Computed minimum direct gap and electron affinity for films that contain cadmium

Using GPAW at the HSE06@PBE level, we obtained the minimum direct gap and electron affinity of 13 films that contain cadmium, as listed below. For the geometries, we relied on an earlier relaxation with PBEsol.

```
crystal              crystal structure                    film  minimum direct gap (eV)  electron affinity (eV)
ZnCd2Te2S(11-20)                  P3m1                   8.6 Å                     2.26                   3.619
Cd2TeSe(11-20)                     R3m                   4.5 Å                     2.67                   3.320
ZnCdSe2(11-20)                    P3m1                   8.3 Å                     2.66                   3.783
CaCdS2O8(010)                     Amm2                  10.4 Å                     5.66                   3.339
MgCdS2(11-20)                        –   8 Å, S at the surface                     3.40                   3.587
MgCdSe2(11-20)                    P3m1                   8.5 Å                     2.89                   3.709
MgCdTe2(110)                     I-42d                   6.9 Å                     2.70                   3.314
CdSe(11-20)                   wurtzite                   6.4 Å                     2.57                   3.824
Zn5Cd3Hg2O10(11-20)                  –  8 Å, Hg at the surface                     2.31                   5.018
MgZnCdO3(010)                       Cm                   6.6 Å                     3.10                   4.063
NaLaCd4P4(100)                    P2/m                  21.0 Å                     1.55                   3.031
CaCdF4(100)                       C2/m                  12.5 Å                     6.49                   3.211
Zn3CdO4(11-20)                    P3m1                   4.9 Å                     2.88                   4.390
```

- The electron affinity ranges from 3.031 eV for NaLaCd4P4(100) to 5.018 eV for Zn5Cd3Hg2O10(11-20).
- No clear relation between electron affinity and minimum direct gap is apparent in this table.
- Similar electron affinities do not guarantee similar minimum direct gaps: Cd2TeSe(11-20) and CaCdS2O8(010) have electron affinities of 3.320 eV and 3.339 eV but minimum direct gaps of 2.67 eV and 5.66 eV.